The numbers in this table are calculated, not measured: distance to the site's neighbours, substitution energy, change in volume per atom and density of states near the Fermi level for 7 copper-doped crystals, from r2SCAN runs in the unnamed plane-wave code.

\begin{tabular}{lrrrrrr}
\hline
crystal & crystal structure & defect & mean distance to neighbours (Å) & substitution energy (eV) & change in volume (\%) & DOS within 0.4 eV of the Fermi level (states/eV per atom) \\
\hline
AlPt & P2\_13 & Cu-doped, cell of 32 atoms & 2.628 & 1.412 & -0.366 & 0.12 \\
AlPt3 & P4/mbm & Cu-doped, cell of 32 atoms & 2.785 & 0.192 & -0.658 & 0.47 \\
Pd2Si & P-62m & Cu-doped, cell of 27 atoms & 2.438 & 0.882 & -0.704 & 0.18 \\
Ta3Au & Pm-3n & Cu-doped, cell of 32 atoms & 2.830 & 0.465 & -0.755 & 1.02 \\
ThAl2Au2 & P4/nmm & Cu-doped, cell of 30 atoms & 2.463 & 0.959 & -0.942 & 0.38 \\
AuSn & NiAs type & Cu-doped, cell of 32 atoms & 2.763 & 0.291 & -1.175 & 0.32 \\
In3Au4Sn3 & P3m1 & Cu-doped, cell of 30 atoms & 2.745 & 0.555 & -1.306 & 0.34 \\
\hline
\end{tabular}

Roughly speaking, distance to the site's neighbours runs against substitution energy: a higher substitution energy mostly goes with a smaller distance to the site's neighbours. Compare Cu-doped AlPt with Cu-doped Pd2Si: substitution energy is 1.412 eV and 0.882 eV, distance to the site's neighbours is 2.628 Å and 2.438 Å. So Cu-doped AlPt has the higher substitution energy but the larger distance to the site's neighbours.

The defects are neutral, and their energies are for atoms exchanged with the pure elements.